Maximum shift of a host atom, defect formation energy and outward shift of the neighbours for a set of antimony vacancies in crystals that contain antimony

For 10 antimony vacancies in crystals that contain antimony, the maximum shift of a host atom, defect formation energy and outward shift of the neighbours below were calculated with PBEsol in the unnamed plane-wave code.

| crystal | crystal structure | defect | max. shift of a host atom (Å) | defect formation energy (eV) | mean outward shift of neighbours (Å) |
|---|---|---|---|---|---|
| In4SbAs2P | Cmmm | Sb vacancy, cell of 31 atoms | 0.1 | -0.17 | 0.027 |
| CaHfAg2Sb4 | P4mm | Sb vacancy (next to 2 Ca, 2 Hf and 6 Sb), cell of 31 atoms | 0.2 | 0.54 | -0.057 |
| NaSb | P2_1/c | Sb vacancy (site 2 of 2), cell of 31 atoms | 0.4 | 0.95 | -0.097 |
| Sb4Te3S3 | – | Sb vacancy (next to 5 S and 1 Te), sheet, cell of 19 atoms | 0.6 | 1.91 | 0.208 |
| GaIn3Sb3P | Pmm2 | Sb vacancy (site 1 of 3), cell of 31 atoms | 0.7 | 2.07 | -0.241 |
| Ga2SbAs | R3m | Sb vacancy, cell of 27 atoms | 0.7 | 2.21 | -0.361 |
| GaIn2Sb3 | P3m1 | Sb vacancy (next to 3 Ga and 1 In), cell of 23 atoms | 1.2 | 2.30 | -0.233 |
| AlGa4InSb6 | R3 | Sb vacancy (next to 4 Ga), cell of 23 atoms | 0.9 | 2.91 | -0.295 |
| CoSbS | P2_13 | Sb vacancy, cell of 23 atoms | 0.2 | 2.91 | 0.132 |
| BSb | zinc blende | Sb vacancy, cell of 31 atoms | 0.1 | 6.21 | 0.139 |

The mean maximum shift of a host atom is 0.9 Å among the 4 crystals that contain gallium and 0.3 Å among the rest. Where the maximum shift of a host atom is larger, the outward shift of the neighbours tends to be smaller. The Sb vacancy in Sb4Te3S3 and the Sb vacancy in In4SbAs2P go against it. Although the maximum shift of a host atom of the Sb vacancy in Sb4Te3S3 (0.6 Å) is larger than that of the Sb vacancy in In4SbAs2P (0.1 Å), its outward shift of the neighbours (0.208 Å) is larger than the 0.027 Å of the Sb vacancy in In4SbAs2P. Likewise, the Sb vacancy in GaIn2Sb3 has a larger maximum shift of a host atom than the Sb vacancy in Ga2SbAs, 1.2 Å compared with 0.7 Å, and still its outward shift of the neighbours is larger, -0.233 Å compared with -0.361 Å.

Defect energies here are for neutral defects, with atoms exchanged with the pure elements.